**Potassium-doped crystals, change in volume per atom, maximum gap near the Fermi level and substitution energy from calculation**

The change in volume per atom, maximum gap near the Fermi level and substitution energy of 11 potassium-doped crystals were calculated with PBEsol in VASP 6.6.1 and are tabulated below.

| crystal | crystal structure | defect | change in volume (%) | max. gap near the Fermi level (eV) | substitution energy (eV) |
|---|---|---|---|---|---|
| NaAuO2 | Cmcm | K-doped, cell of 32 atoms | 4.146 | 1.0 | -0.04 |
| NaF | rock salt | K-doped, cell of 32 atoms | 3.566 | 6.1 | 0.40 |
| NaAlI4 | Pnma | K-doped, cell of 24 atoms | 3.546 | 3.4 | -0.51 |
| BaSrCa2Sn2 | Pmn2_1 | K-doped, cell of 24 atoms | 1.394 | 0.2 | 1.51 |
| BaSnO3 | cubic perovskite | K-doped, cell of 35 atoms | -0.192 | 0.7 | 4.36 |
| SrPb3Se2S2 | R-3m | K-doped, cell of 32 atoms | -0.326 | 0.6 | 2.52 |
| BaSrZrGeO6 | F-43m | K-doped, cell of 40 atoms | -0.405 | 4.2 | 4.30 |
| Rb2SnCl6 | Fm-3m | K-doped, cell of 36 atoms | -0.432 | 2.4 | 0.17 |
| Rb3CuO2 | P2_1/c | K-doped, cell of 24 atoms | -0.774 | 1.5 | -0.05 |
| CsCl | rock salt | K-doped, cell of 32 atoms | -1.483 | 4.8 | 0.19 |
| CsRb3H4 | Pm-3m | K-doped, cell of 32 atoms | -2.478 | 2.4 | -0.12 |

Among these crystals the maximum gap near the Fermi level is largest for K-doped NaF (6.1 eV) and smallest for K-doped BaSrCa2Sn2 (0.2 eV). The table shows no clear relation between maximum gap near the Fermi level and substitution energy. The mean maximum gap near the Fermi level is 1.1 eV for the 3 crystals that contain tin and 3.0 eV for the remainder.

Defect energies are for neutral defects, with atoms exchanged with the pure elements.